Below are the maximum gap near the Fermi level, distance to the site's neighbours and change in volume per atom of 7 rhenium-doped crystals. All values come from calculations with r2SCAN+rVV10 in the unnamed code.

| crystal | crystal structure | defect | max. gap near the Fermi level (eV) | mean distance to neighbours (Å) | change in volume (%) |
|---|---|---|---|---|---|
| GaN | wurtzite | Re-doped, cell of 36 atoms | 2.46 | 2.0227 | 1.20 |
| SiC | P6_3mc | Re-doped, cell of 32 atoms | 1.07 | 1.9948 | 2.16 |
| HfSe2 | CdI2 type | Re-doped, cell of 54 atoms | 0.62 | 2.5856 | −0.72 |
| ZnTe | zinc blende | Re-doped, cell of 32 atoms | 0.61 | 2.5886 | −0.19 |
| SnS2 | CdI2 type | Re-doped, cell of 27 atoms | 0.61 | 2.4310 | −1.21 |
| InSe | P-6m2 | Re-doped, cell of 32 atoms | 0.54 | 2.7715 | −3.57 |
| InP | wurtzite | Re-doped, cell of 36 atoms | 0.45 | 2.3080 | −1.42 |

With 2.46 eV, the maximum gap near the Fermi level of Re-doped GaN is the largest in the table. The maximum gap near the Fermi level of Re-doped InP, 0.45 eV, is the smallest. As a tendency, a larger change in volume per atom goes with a larger maximum gap near the Fermi level. A few crystals may depart from it. The trend does not hold for Re-doped SiC and Re-doped GaN. Although Re-doped SiC has the larger change in volume per atom, 2.16 % compared with 1.20 %, its maximum gap near the Fermi level of 1.07 eV is smaller than that of Re-doped GaN, 2.46 eV.